### Computed volume per atom and formation energy for crystals that contain aluminium

Here are 7 crystals that contain aluminium, each with its volume per atom and formation energy as calculated using revPBE+D3(BJ) in SIESTA.

```
crystal       structure  volume per atom (Å³)  formation energy (eV/atom)
Al2O3              R-3c                 8.521                     −3.0221
Al3InO6              R3                 9.516                     −2.6043
AlInO3              R3c                10.234                     −2.2686
AlIn3O6              R3                11.877                     −1.8907
Al2SeS            P-3m1                22.382                     −0.7864
AlInSbAs             Pm                28.575                     −0.0927
Al2In2Sb2AsP         Pm                27.713                     −0.0828
```

On the whole, crystals with a larger volume per atom also have a higher formation energy, though the rule is not strict. One pair that breaks the pattern is AlInSbAs and Al2In2Sb2AsP. Although AlInSbAs has a larger volume per atom (28.575 Å³, compared with 27.713 Å³ for Al2In2Sb2AsP), its formation energy is lower (−0.0927 eV/atom, compared with −0.0828 eV/atom). Among the 4 crystals that contain oxygen, the mean formation energy comes to −2.4464 eV/atom, whereas the other crystals average −0.3206 eV/atom.